For 17 crystals that contain oxygen, the table shows band gap and elastic constant C33. These are results of PBEsol calculations run in VASP 6.6.1. The mean atomic mass comes from the formula, not from the calculations.

```json
[
  {"crystal": "GdBrO", "structure": "P4/nmm", "mean atomic mass (u)": 84.4, "band gap (eV)": 2.87, "C33 (GPa)": 15.43},
  {"crystal": "SrAuO2", "structure": "P4/mmm", "mean atomic mass (u)": 79.1, "band gap (eV)": 0.00, "C33 (GPa)": 131.20},
  {"crystal": "PtGeO2", "structure": "R-3m", "mean atomic mass (u)": 74.9, "band gap (eV)": 0.00, "C33 (GPa)": 440.48},
  {"crystal": "CdO", "structure": "rock salt", "mean atomic mass (u)": 64.2, "band gap (eV)": 0.00, "C33 (GPa)": 206.70},
  {"crystal": "ZrHfSn2O8", "structure": "P-4m2", "mean atomic mass (u)": 52.9, "band gap (eV)": 3.21, "C33 (GPa)": 222.11},
  {"crystal": "GeSn3O8", "structure": "R-3", "mean atomic mass (u)": 46.4, "band gap (eV)": 0.84, "C33 (GPa)": 411.95},
  {"crystal": "CsCdCO3F", "structure": "P-6m2", "mean atomic mass (u)": 46.3, "band gap (eV)": 1.40, "C33 (GPa)": 85.93},
  {"crystal": "RbNbO3", "structure": "P4mm", "mean atomic mass (u)": 45.3, "band gap (eV)": 1.64, "C33 (GPa)": 34.87},
  {"crystal": "YTaGe2O8", "structure": "I-4m2", "mean atomic mass (u)": 45.3, "band gap (eV)": 3.65, "C33 (GPa)": 452.09},
  {"crystal": "ZrSiO", "structure": "P4/nmm", "mean atomic mass (u)": 45.1, "band gap (eV)": 0.00, "C33 (GPa)": 431.50},
  {"crystal": "ZnO", "structure": "wurtzite", "mean atomic mass (u)": 40.7, "band gap (eV)": 0.68, "C33 (GPa)": 213.41},
  {"crystal": "Sr2ScVO6", "structure": "I4/m", "mean atomic mass (u)": 36.7, "band gap (eV)": 1.41, "C33 (GPa)": 312.69},
  {"crystal": "ScAlCu2O4", "structure": "P-3m1", "mean atomic mass (u)": 32.9, "band gap (eV)": 1.89, "C33 (GPa)": 476.46},
  {"crystal": "Mg6WSeO12", "structure": "R-3", "mean atomic mass (u)": 30.0, "band gap (eV)": 2.79, "C33 (GPa)": 227.11},
  {"crystal": "V2O3", "structure": "R-3m", "mean atomic mass (u)": 30.0, "band gap (eV)": 0.00, "C33 (GPa)": 40.11},
  {"crystal": "KO", "structure": "P6_3/mmc", "mean atomic mass (u)": 27.5, "band gap (eV)": 2.22, "C33 (GPa)": 31.62},
  {"crystal": "Na3LiO2", "structure": "R-3m", "mean atomic mass (u)": 18.0, "band gap (eV)": 1.04, "C33 (GPa)": 52.59}
]
```

ScAlCu2O4 has the highest elastic constant C33 in the table, at 476.46 GPa, and GdBrO the lowest, at 15.43 GPa. Knowing the mean atomic mass of a crystal in this table says little about its elastic constant C33. RbNbO3 (45.3 u) and ZrSiO (45.1 u) are close in mean atomic mass, yet their elastic constant C33 values, 34.87 GPa and 431.50 GPa, differ clearly.

Calculations of this kind do not show whether all of these crystals can be made. Some exist only on paper.